# Work function and density of states near the Fermi level for a set of films that contain silicon

Listed here are the work function and density of states near the Fermi level of 16 films that contain silicon, as obtained from LDA calculations run in Quantum ESPRESSO. The calculations used structures that had first been relaxed with PBEsol.

| crystal | crystal structure | film | work function (eV) | DOS within 0.2 eV of the Fermi level (states/eV per atom) |
|---|---|---|---|---|
| NbVSi4(0001) | – | 8 Å, Nb at the surface | 3.947 | 0.771 |
| CoPtSiGe(100) | P2_1 | 8.9 Å | 4.866 | 0.301 |
| ZrSi(110) | Cmcm | 10.5 Å | 3.089 | 0.710 |
| NiSi(001) | Pmmn | 18.7 Å | 4.750 | 0.357 |
| PtSi(001) | Pnma | 14.8 Å | 4.951 | 0.358 |
| TaVSi4(0001) | – | 8 Å, Ta at the surface | 4.136 | 0.731 |
| Ni3PdSi4(001) | – | 11 Å, Pd at the surface | 4.747 | 0.322 |
| CoNiSi2(100) | P2_1 | 13.2 Å | 5.193 | 0.336 |
| MnSi(001) | P2_13 | 8.9 Å | 4.566 | 0.708 |
| NiSi2(111) | fluorite | 9.3 Å | 4.704 | 0.332 |
| CaSi2(11-20) | CdI2 type | 7.7 Å | 4.072 | 0.376 |
| NiPt2IrSi4(110) | – | 9 Å, Ir at the surface | 5.248 | 0.337 |
| VCrSi4(0001) | – | 8 Å, Cr at the surface | 4.695 | 0.730 |
| MoSi2(001) | – | 8 Å, Si at the surface | 4.615 | 0.530 |
| Ni2PtIrSi4(010) | – | 12 Å, Ir at the surface | 5.093 | 0.358 |
| CoNiSi4(100) | P4/nmm | 3.8 Å | 4.915 | 0.506 |

The largest work function in the table belongs to NiPt2IrSi4(110), at 5.248 eV. The smallest belongs to ZrSi(110), at 3.089 eV. There is a tendency for the density of states near the Fermi level to be lower when the work function is larger. Compare Ni2PtIrSi4(010) with Ni3PdSi4(001). The work function of Ni2PtIrSi4(010) is larger (5.093 eV against 4.747 eV), while its density of states near the Fermi level is higher (0.358 states/eV per atom against 0.322 states/eV per atom), contrary to the tendency. The 7 crystals that contain nickel have a mean work function of 4.950 eV. For the others, the mean is 4.326 eV.